### Calculated band gaps of crystals of space group R-3

Calculations with PBE in VASP give the band gaps of the 8 crystals of space group R-3 collected in the table. The calculations use structures that had previously been relaxed with PBEsol. Note the difference in kind: the mean atomic mass comes from the formula, not from the calculations.

| crystal | mean atomic mass (u) | band gap (eV) |
|---|---|---|
| Li8HfO6 | 22 | 5.5 |
| LiAsF6 | 24 | 5.1 |
| BaZrB2O6 | 35 | 4.4 |
| La4Zr3O12 | 54 | 4.0 |
| AlInS3 | 48 | 1.5 |
| NbAgS3 | 59 | 0.0 |
| ZnWF6 | 45 | 0.0 |
| La2ScFeO6 | 47 | 0.0 |

As a rule, though not always, the crystals whose band gap is larger are those whose mean atomic mass is lower. Not every pair fits, however. For La4Zr3O12 and ZnWF6 the band gap is 4.0 eV and 0.0 eV, and the mean atomic mass is 54 u and 45 u, so the larger band gap here goes with the higher mean atomic mass.

As a rule, band gaps from PBE fall below the measured values.